Table of surface energy and mean nearest-neighbour distance for films that contain hafnium

The table below lists 12 films that contain hafnium with their surface energy and mean nearest-neighbour distance, all calculated with PET-OMAD-S in UPET.

| crystal | crystal structure | film | surface energy (J/m²) | mean nearest-neighbour distance (Å) |
|---|---|---|---|---|
| HfTaC2(11-20) | R-3m | 8.0 Å | 3.7 | 2.15 |
| Hf2CN(11-20) | R-3m | 8.1 Å | 3.3 | 2.17 |
| ZrHf3CN3(11-20) | R3m | 6.5 Å | 3.0 | 2.12 |
| Hf2Ti3N5(001) | Immm | 7.6 Å | 2.8 | 2.09 |
| Hf4CuAu(100) | C2/m | 11.4 Å | 2.4 | 2.79 |
| HfTiSi2(11-20) | R-3m | 7.6 Å | 2.1 | 2.60 |
| Hf2S(10-10) | P6_3/mmc | 5.8 Å | 2.0 | 2.52 |
| Zr3HfO8(010) | Immm | 3.5 Å | 2.0 | 2.04 |
| HfGeO4(010) | Cmmm | 10.0 Å | 1.4 | 1.93 |
| HfTi2N3(110) | I4/mmm | 6.5 Å | 1.4 | 2.07 |
| HfMoN2(11-20) | P-6m2 | 5.4 Å | 1.3 | 2.10 |
| HfP(001) | rock salt | 13.1 Å | 0.8 | 2.54 |

The surface energy does not follow the mean nearest-neighbour distance in any clear way across this table. The mean nearest-neighbour distance of Hf2Ti3N5(001) (2.09 Å) is close to that of HfTi2N3(110) (2.07 Å). Their surface energy, however, is quite different, 2.8 J/m² for Hf2Ti3N5(001) and 1.4 J/m² for HfTi2N3(110).